Using VASP with r2SCAN, the surface energy, electron affinity and mean nearest-neighbour distance were calculated for 14 films with (110) faces that contain tellurium, and the table below gives the values.

| crystal | crystal structure | film | surface energy (J/m²) | electron affinity (eV) | mean nearest-neighbour distance (Å) |
|---|---|---|---|---|---|
| PbTe(110) | rock salt | 9.1 Å | 0.270 | 3.7 | 3.0601 |
| SnPbTe2(110) | P4/mmm | 12.7 Å | 0.171 | 3.5 | 2.9959 |
| SnTe(110) | rock salt | 4.5 Å | 0.172 | 3.7 | 2.9555 |
| MgPb2Te2Se(110) | I4mm | 9.4 Å | 0.240 | 3.6 | 2.8976 |
| Pb3TeSe2(110) | P2/m | 3.8 Å | 0.458 | 3.8 | 2.8286 |
| HgTe(110) | zinc blende | 11.5 Å | 0.159 | 4.5 | 2.8010 |
| MgTe2(110) | Pa-3 | 7.4 Å | 0.497 | 3.8 | 2.7925 |
| AgInTe2(110) | I-42d | 6.8 Å | 0.282 | 4.2 | 2.7503 |
| MgTe(110) | zinc blende | 6.9 Å | 0.406 | 3.2 | 2.7399 |
| ZnTe(110) | zinc blende | 17.5 Å | 0.326 | 3.3 | 2.6191 |
| Cd2TeSe(110) | Pmn2_1 | 8.0 Å | 0.536 | 4.3 | 2.6087 |
| InCuTe2(110) | I-42d | 4.5 Å | 0.311 | 3.7 | 2.5852 |
| GaCuTe2(110) | I-42d | 6.4 Å | 0.363 | 4.6 | 2.5464 |
| TiRuTe(110) | half-Heusler | 10.7 Å | 1.392 | 3.7 | 2.5452 |

The mean nearest-neighbour distance spans from 2.5452 Å for TiRuTe(110) up to 3.0601 Å for PbTe(110). Where the surface energy is higher, the mean nearest-neighbour distance is mostly smaller. MgTe2(110) and InCuTe2(110) run against this tendency: the surface energy of MgTe2(110) is higher (0.497 J/m² against 0.311 J/m²), yet its mean nearest-neighbour distance is larger (2.7925 Å against 2.5852 Å). Further, the mean nearest-neighbour distance of PbTe(110) (3.0601 Å) is larger than that of HgTe(110) (2.8010 Å), even though PbTe(110) has the higher surface energy of the two, with 0.270 J/m² against 0.159 J/m².